We run VASP with r2SCAN on 13 films that contain magnesium and report their calculated electron affinity and ionisation energy in the table.

| crystal | crystal structure | film | electron affinity (eV) | ionisation energy (eV) |
|---|---|---|---|---|
| MgPbTeSe(11-20) | R3m | 8.5 Å | 3.4 | 5.3 |
| Sr2MgWO6(100) | I4/m | 11.1 Å | 3.4 | 5.6 |
| MgGeP2(010) | Pna2_1 | 8.2 Å | 4.1 | 5.7 |
| MgGeO3(001) | Pnma | 9.9 Å | 4.6 | 7.1 |
| LiMgAs(110) | half-Heusler | 11.0 Å | 2.9 | 4.8 |
| MgSe(11-20) | – | 8 Å, Se at the surface | 3.1 | 6.6 |
| MgCdS2(11-20) | R3m | 4.1 Å | 3.4 | 6.7 |
| MgZnSe2(11-20) | P3m1 | 10.4 Å | 3.4 | 6.2 |
| MgTe(110) | rock salt | 4.2 Å | 3.2 | 5.2 |
| CaMg2Sb2(10-11) | P-3m1 | 14.2 Å | 3.9 | 5.1 |
| Mg2Si(110) | antifluorite | 6.7 Å | 4.0 | 4.1 |
| Mg2Zn4Te3S3(010) | Cm | 18.5 Å | 3.7 | 5.5 |
| Mg3SnPb2Se6(010) | C2/m | 18.5 Å | 3.4 | 4.1 |

We find no clear link between the electron affinity and the ionisation energy in this set.